**Results for crystals of three elements: formation energies**

In this round I calculated formation energies for 15 crystals of three elements using GPAW 26.7.0 with LDA, and I list the values here. I list the mean atomic mass for reference. It comes from the chemical formula, not from the calculations.

| crystal | structure | formation energy (eV/atom) | mean atomic mass (u) |
|---|---|---|---|
| NaAlS2 | I4_1/amd | -1.20 | 28.52 |
| MgZnO2 | Ima2 | -2.29 | 30.42 |
| Nb3Al3N8 | P-6 | -1.22 | 33.69 |
| SnSiO4 | I-4 | -2.28 | 35.13 |
| TiVSi4 | F222 | -0.60 | 35.19 |
| BeSnS2 | P3m1 | -0.66 | 47.96 |
| Ga3As2N | I-4m2 | -0.20 | 62.17 |
| TaNbN2 | P4/mmm | -1.37 | 75.47 |
| RhRu3N | Pm-3m | 0.15 | 84.03 |
| TiTeSe | P-6m2 | -0.80 | 84.81 |
| GaAlSb2 | F-43m | -0.14 | 85.06 |
| In5Ni4Cu | P4/m | -0.13 | 87.24 |
| Ta3VSe10 | Pm | -0.36 | 98.82 |
| HgZnTe2 | P6_3mc | -0.26 | 130.29 |
| LaAgPb2 | P4/nmm | -0.42 | 165.29 |

Broadly, a crystal with a higher formation energy also has a higher mean atomic mass in these results. I note an exception in RhRu3N compared with LaAgPb2: its formation energy is higher (0.15 eV/atom versus -0.42 eV/atom), while its mean atomic mass is lower (84.03 u versus 165.29 u). Of the crystals in the table, RhRu3N has the highest formation energy (0.15 eV/atom) and MgZnO2 the lowest formation energy (-2.29 eV/atom).